Table of films that contain germanium with surface energy, band gap and ionisation energy

Here we collect surface energy, band gap and ionisation energy of 17 films that contain germanium, each value calculated with PBEsol using GPAW.

| crystal | crystal structure | film | surface energy (J/m²) | band gap (eV) | ionisation energy (eV) |
|---|---|---|---|---|---|
| SiGeO4(010) | Pc | 21.2 Å | 1.575 | 2.93 | 8.0 |
| GeSnO4(010) | P2_1/c | 9.8 Å | 1.421 | 1.23 | 7.7 |
| Zn2GeSn2O8(100) | C2/m | 5.2 Å | 0.296 | 2.28 | 7.2 |
| TiGeO4(001) | P2_1/c | 9.8 Å | 1.203 | 1.99 | 6.9 |
| Si2GeN4(010) | P2_1/m | 6.0 Å | 2.518 | 1.69 | 6.2 |
| GeSe2(110) | I-42d | 6.1 Å | 0.480 | 1.43 | 5.7 |
| Ag2GeS3(100) | Cmc2_1 | 5.8 Å | 0.213 | 1.48 | 5.7 |
| CdGeP2(110) | I-42d | 4.0 Å | 0.608 | 1.23 | 5.7 |
| NaGeNO(100) | Pca2_1 | 14.0 Å | 1.092 | 2.35 | 5.6 |
| Si3GeC2(100) | Imm2 | 9.4 Å | 1.550 | 0.51 | 5.3 |
| Si2Ge3C(11-20) | P3m1 | 3.7 Å | 0.739 | 0.46 | 4.8 |
| Ge3TeSeS(010) | Cm | 5.9 Å | 0.433 | 0.51 | 4.8 |
| Ge7C(11-20) | P3m1 | 3.8 Å | 0.574 | 0.40 | 4.8 |
| GeSnSeS(11-20) | R3m | 8.0 Å | 0.277 | 0.75 | 4.7 |
| Si5Ge2C3(100) | C2 | 11.4 Å | 1.773 | 0.29 | 4.6 |
| GeSn2C(11-20) | R3m | 5.8 Å | 0.416 | 0.17 | 4.4 |
| Na3AlGeSe(010) | Ima2 | 20.6 Å | 0.271 | 0.44 | 2.6 |

The band gap and the ionisation energy tend to rise together here: a larger band gap usually comes with a higher ionisation energy. Compare NaGeNO(100) with GeSnO4(010): the band gap of NaGeNO(100) is larger (2.35 eV against 1.23 eV), and still its ionisation energy is lower, at 5.6 eV against 7.7 eV. We split the table: 5 crystals contain oxygen and average 7.1 eV for the ionisation energy, the remaining ones 4.9 eV. The ionisation energy is highest for SiGeO4(010) (8.0 eV) and lowest for Na3AlGeSe(010) (2.6 eV).